This table contains 15 crystals that contain molybdenum with their net spin moment per atom and formation energy, calculated with PBE in VASP 6.6.1.

<table>
<tr><th>crystal</th><th>structure</th><th>net moment per atom (μB)</th><th>formation energy (eV/atom)</th></tr>
<tr><td>Ta3Co2WMo3</td><td>R3</td><td>0.361</td><td>0.087</td></tr>
<tr><td>MnMo4As</td><td>P4/mcc</td><td>0.000</td><td>0.080</td></tr>
<tr><td>MnNi2Mo</td><td>P4/mmm</td><td>1.005</td><td>0.000</td></tr>
<tr><td>Fe11Mo6C5</td><td>C2/m</td><td>0.257</td><td>-0.016</td></tr>
<tr><td>Co3Mo3C</td><td>Fd-3m</td><td>0.482</td><td>-0.047</td></tr>
<tr><td>Co3Mo</td><td>P6_3/mmc</td><td>0.230</td><td>-0.064</td></tr>
<tr><td>Ni2Mo3C</td><td>P4_132</td><td>0.000</td><td>-0.089</td></tr>
<tr><td>Hf9CrGaMo3</td><td>P6_3/mmc</td><td>0.000</td><td>-0.143</td></tr>
<tr><td>IrMoTe2Se2</td><td>P2/m</td><td>0.150</td><td>-0.209</td></tr>
<tr><td>Ni2Mo3Si</td><td>Fd-3m</td><td>0.000</td><td>-0.239</td></tr>
<tr><td>NiMo2P</td><td>C2/m</td><td>0.000</td><td>-0.416</td></tr>
<tr><td>CrFeCoMo3B4</td><td>Pm</td><td>0.215</td><td>-0.418</td></tr>
<tr><td>AlMo4Se8</td><td>F-43m</td><td>0.072</td><td>-0.628</td></tr>
<tr><td>HfMo2SnO8</td><td>P-4m2</td><td>0.332</td><td>-2.061</td></tr>
<tr><td>V3MoO8</td><td>Cm</td><td>0.408</td><td>-2.240</td></tr>
</table>

The values of net spin moment per atom give no clear indication of formation energy here.